**Calculated ionisation energy and minimum direct gap of films that contain arsenic**

Below are the ionisation energy and minimum direct gap of 12 films that contain arsenic. All values come from PBE calculations run in GPAW. The crystal structures used here had been relaxed beforehand with PBEsol.

```
crystal	crystal structure	film	ionisation energy (eV)	minimum direct gap (eV)
AlIn2Sb2As(010)	Imm2	6.6 Å	4.60	0.7
In2SbAs(11-20)	R3m	8.9 Å	4.71	0.8
Al4GaAs5(100)	I-4	13.5 Å	4.82	0.6
In4SbAsP2(010)	Cm	8.6 Å	4.85	1.1
InAs(11-20)	wurtzite	12.9 Å	4.94	0.7
BeGeAs2(11-20)	P3m1	7.6 Å	5.07	1.0
Al2GaAs2P(100)	Imm2	5.9 Å	5.31	0.6
Al3AsP2(010)	Imm2	11.8 Å	5.38	1.6
Al3SbAs2(11-20)	P3m1	4.1 Å	5.44	1.9
AlGa2As2P(11-20)	P3m1	4.0 Å	5.46	1.9
AlB3As2P2(010)	Cm	3.4 Å	5.47	1.4
Al2AsP(11-20)	R3m	7.9 Å	5.55	1.6
```

Looking across the table, minimum direct gap and ionisation energy tend to rise together, although the trend is not strict. For In2SbAs(11-20) and Al2GaAs2P(100), things go the other way: In2SbAs(11-20) leads in minimum direct gap with 0.8 eV against 0.6 eV, but its ionisation energy is lower, at 4.71 eV compared with 5.31 eV. Among these crystals, Al2AsP(11-20) has the highest ionisation energy (5.55 eV) and AlIn2Sb2As(010) the lowest (4.60 eV).